**Formation energy, band gap and mean nearest-neighbour distance of crystals of space group R3m**

The table below lists the formation energy, band gap and mean nearest-neighbour distance of 8 crystals of space group R3m, calculated with AM05 in SIESTA 5.4.2. The column for mean atomic mass came from the formula alone, not from the calculations. Calculated with AM05, band gaps are usually below the measured ones. The calculations did not establish that every crystal here can be made. Several are so far only on paper.

| crystal | formation energy (eV/atom) | band gap (eV) | mean nearest-neighbour distance (Å) | mean atomic mass (u) |
|---|---|---|---|---|
| Zn3Hg2Se3S2 | -0.4305 | 0.000 | 2.4659 | 89.8 |
| PbTiO3 | -2.3918 | 2.164 | 2.0101 | 60.6 |
| Mg3Zn4Se5S2 | -0.8743 | 1.675 | 2.4592 | 56.7 |
| Si3GeO8 | -2.3346 | 4.607 | 1.6289 | 23.7 |
| In2SbP | -0.1052 | 0.000 | 2.6394 | 95.6 |
| AgTe3 | 0.1256 | 0.000 | 2.9163 | 122.7 |
| ZrSi6Ge3C4 | 0.0890 | 0.000 | 2.0807 | 37.5 |
| LuYZn17 | -0.2608 | 0.000 | 2.5470 | 72.4 |

The largest mean nearest-neighbour distance in the table was found for AgTe3, at 2.9163 Å. The smallest mean nearest-neighbour distance was that of Si3GeO8, at 1.6289 Å. On the whole, the mean atomic mass tended to be higher where the mean nearest-neighbour distance was larger. The trend did not hold for Mg3Zn4Se5S2 and PbTiO3: Mg3Zn4Se5S2 had the larger mean nearest-neighbour distance (2.4592 Å, against 2.0101 Å for PbTiO3), but its mean atomic mass, 56.7 u, was lower than that of PbTiO3, 60.6 u.